For 6 crystals of space group I4_1md, the minimum direct gaps were calculated with PBEsol in VASP, and the results are collected below. All structures had been relaxed with PBE before the properties were calculated with a different method. Unlike the other columns, the mean atomic mass is not calculated but taken from the chemical formula.

<table>
<tr><th>crystal</th><th>mean atomic mass (u)</th><th>minimum direct gap (eV)</th></tr>
<tr><td>TiSiO4</td><td>23.32</td><td>1.50</td></tr>
<tr><td>SiGeO4</td><td>27.45</td><td>2.55</td></tr>
<tr><td>TiGeO4</td><td>30.75</td><td>1.26</td></tr>
<tr><td>NbNO</td><td>40.97</td><td>1.45</td></tr>
<tr><td>GeSnO4</td><td>42.56</td><td>0.74</td></tr>
<tr><td>NbN</td><td>53.46</td><td>0.57</td></tr>
</table>

Among these crystals, NbN has the smallest minimum direct gap, 0.57 eV, and SiGeO4 the largest, 2.55 eV. On the whole, the minimum direct gap is smaller where the mean atomic mass is higher, although the rule is not strict. SiGeO4 and TiSiO4 provide a counterexample. The mean atomic mass of SiGeO4 is higher (27.45 u against 23.32 u), but the minimum direct gap of SiGeO4 is larger (2.55 eV against 1.50 eV).